# Net spin moment per atom and degree of spin polarisation near the Fermi level across crystals that contain cobalt

For 8 crystals that contain cobalt, the net spin moment per atom and degree of spin polarisation near the Fermi level given below were calculated at the PW91 level using FLEUR MaX-R8.1. All calculations start from geometries previously relaxed with PBEsol. Mean atomic mass is included as a quantity fixed by the formula, independent of the calculations.

\begin{tabular}{lrrrr}
\hline
crystal & structure & mean atomic mass (u) & net moment per atom (μB) & degree of spin polarisation (\%) \\
\hline
LuCoRh & Imma & 112 & 0.199 & 19.76 \\
CoRu & P3m1 & 80 & 0.585 & 11.35 \\
Co3Cu4Pt & P3m1 & 78 & 0.601 & 45.54 \\
CoNi6Pt & P4/mmm & 76 & 0.718 & 71.52 \\
CoPdB & Ima2 & 59 & 0.248 & 43.74 \\
MnCo2Si & Heusler & 50 & 1.250 & 99.67 \\
Co4N & Pm-3m & 50 & 1.227 & 78.41 \\
AlFe2Co & P4/mmm & 49 & 1.371 & 59.71 \\
\hline
\end{tabular}

- Of all entries, the degree of spin polarisation near the Fermi level is highest for MnCo2Si, at 99.67 %, and lowest for CoRu, at 11.35 %.
- The table shows a tendency for net spin moment per atom and degree of spin polarisation near the Fermi level to increase together: where the net spin moment per atom is larger, the degree of spin polarisation near the Fermi level is mostly higher.
- AlFe2Co and Co4N run against this tendency. The net spin moment per atom of AlFe2Co is larger (1.371 μB against 1.227 μB), yet its degree of spin polarisation near the Fermi level is lower (59.71 % against 78.41 %).